Point defects in crystals that contain niobium: change in volume per atom and substitution energy

The table lists the change in volume per atom and substitution energy of 7 point defects in crystals that contain niobium, as calculated with PET-OMat-S in UPET.

```
crystal    crystal structure                      defect  change in volume (%)  substitution energy (eV)
Li2TaNbS6             Pmc2_1  Hf-doped, cell of 40 atoms                  0.20                     -0.64
NbGeSb                P4/nmm  Bi-doped, cell of 24 atoms                  0.84                      0.76
Nb4VSe8             P6_3/mmc   I-doped, cell of 26 atoms                  1.25                      0.71
ZrTaNb2N4               P3m1  Sb-doped, cell of 32 atoms                  2.09                      5.71
Ta3NbC3                  R3m   P-doped, cell of 28 atoms                  2.85                      1.73
NbCo2            cubic Laves  Au-doped, cell of 24 atoms                  3.14                      0.77
TiNb2C3                 Immm  Si-doped, cell of 30 atoms                  3.27                      2.59
```

- The largest change in volume per atom in the table is found for Si-doped TiNb2C3 (3.27 %), the smallest for Hf-doped Li2TaNbS6 (0.20 %).
- A tendency can be seen for the change in volume per atom to be larger in crystals whose substitution energy is higher.
- Sb-doped ZrTaNb2N4 and Au-doped NbCo2 go against this. Although the substitution energy of Sb-doped ZrTaNb2N4 (5.71 eV) is higher than that of Au-doped NbCo2 (0.77 eV), a smaller change in volume per atom is obtained for Sb-doped ZrTaNb2N4: 2.09 % against 3.14 %.
- For Bi-doped NbGeSb and Au-doped NbCo2, almost equal values of substitution energy are found, 0.76 eV and 0.77 eV, while the change in volume per atom differs clearly: 0.84 % against 3.14 %.

Only neutral defects are considered, and atoms are taken to be exchanged with the pure elements in the energies given.